### Change in volume per atom and substitution energy for a set of point defects in crystals that contain carbon

Calculated change in volume per atom and substitution energy are given for 12 point defects in crystals that contain carbon, using LDA as implemented in CP2K.

```
crystal      crystal structure                                                            defect  change in volume (%)  substitution energy (eV)
Si4SnC5                   P3m1                                        Ge-doped, cell of 40 atoms                  −1.7                      −1.9
Si5Ge3C2                   R3m                                         B-doped, cell of 30 atoms                   0.8                      −1.5
Si2GeSnC2                 P3m1                                         N-doped, cell of 24 atoms                   1.1                      −1.0
Si3GeC2                  I-4m2                                         P-doped, cell of 30 atoms                  −0.3                      −0.8
SiC                     P6_3mc                                         N-doped, cell of 32 atoms                  −0.5                      −0.7
Si3Ge2Sn2C3               P3m1                                         P-doped, cell of 30 atoms                   3.8                      −0.2
Si3Ge2SnC2                Pmm2  P-doped, +3% biaxial strain in the (001) plane, cell of 32 atoms                  −0.3                      −0.2
Si3Ge2C                   P3m1                                        As-doped, cell of 24 atoms                   0.3                       0.0
SiPbC2                    P3m1                                        Al-doped, cell of 48 atoms                   0.2                       0.4
Si7Ge6C                     R3                                         B-doped, cell of 28 atoms                  −2.8                       0.8
Si4GeC                    P3m1                                         P-doped, cell of 24 atoms                  −0.4                       1.1
Si2Ge2SnC                 P3m1                                        Bi-doped, cell of 24 atoms                   2.9                       1.8
```

Changes in volume per atom range from −2.8 % for B-doped Si7Ge6C to 3.8 % for P-doped Si3Ge2Sn2C3. We see no systematic dependence of substitution energy on change in volume per atom here. A mean change in volume per atom of 1.2 % is found for the 5 crystals that contain tin. The remaining crystals average −0.4 %.

Defect energies are for neutral defects, with atoms exchanged with the pure elements.